# Crystals of space group R-3m that contain copper compared by volume per atom and maximum zone-centre phonon frequency without LO shift

Calculated values of volume per atom and maximum zone-centre phonon frequency without LO shift for 6 crystals of space group R-3m that contain copper are collected in the table. The calculations used PBEsol in VASP 6.6.1.

```
crystal    volume per atom (Å³)  max. phonon at Γ, no LO shift (cm⁻¹)
TiCu                     13.819                                249.08
Cu4Pt                    12.348                                265.25
Cu2Se                    19.947                                324.00
Cu2S                     19.531                                397.53
Cu2O                     20.231                                679.41
AlInCu2O4                11.764                                747.83
```

- Across the table, the maximum zone-centre phonon frequency without LO shift and the volume per atom vary without a clear connection.
- In the series Cu2O 20.231 Å³, Cu2S 19.531 Å³, Cu2Se 19.947 Å³, one element is replaced by the next one down its group each time, and the volume per atom does not change in one direction throughout.
- With 20.231 Å³, Cu2O has the largest volume per atom in the table, while AlInCu2O4 has the smallest, 11.764 Å³.